Table of calculated band gap and elastic constant C13 for crystals that contain selenium

Listed below are the band gap and elastic constant C13 of 9 crystals that contain selenium, as calculated with RPBE using SIESTA.

| crystal | band gap (eV) | C13 (GPa) |
|---|---|---|
| ZnCdSeS (R3m) | 1.28 | 32.3 |
| CdPb2Se3 (P-3m1) | 0.75 | 32.4 |
| MgCd3Se2S2 (P3m1) | 1.22 | 32.8 |
| MgZnSeS (R3m) | 2.04 | 34.0 |
| ZnHgSeS (R3m) | 0.44 | 37.2 |
| BeCdSeS (P3m1) | 1.10 | 38.0 |
| Mg2SeS (P-4m2) | 2.90 | 39.4 |
| Cd2SeS (P-4m2) | 0.91 | 43.1 |
| Zn2SeS (P-4m2) | 1.72 | 48.1 |

The elastic constant C13 is highest for Zn2SeS (48.1 GPa) and lowest for ZnCdSeS (32.3 GPa). When the crystals are compared by band gap, no consistent trend in the elastic constant C13 is observed.